**The lattice parameter a and estimated Vickers hardness of crystals of space group Pmm2**

Using PET-OMAD-S in UPET, I worked out the lattice parameter a and estimated Vickers hardness for 8 crystals of space group Pmm2, and these calculated values make up the table below. Unlike the other columns, the mean atomic mass comes straight from the formula rather than from the calculations.

```
crystal,a (Å),estimated Vickers hardness (GPa),mean atomic mass (u)
Si11Ge,3.854,7,32
InBAsP,3.449,6,58
Al2Ga2SbAs3,4.091,5,67
Si2Ge3Sn3,4.166,4,79
Al2In2Sb3As,4.373,4,90
In4SbAs2P,4.334,4,95
GaInSbAs,4.278,4,95
GaIn3Sb3P,4.408,3,101
```

There is a general tendency for the mean atomic mass to be lower where the estimated Vickers hardness is higher. Si11Ge comes out with the highest estimated Vickers hardness in the table, 7 GPa, whilst GaIn3Sb3P has the lowest estimated Vickers hardness, 3 GPa.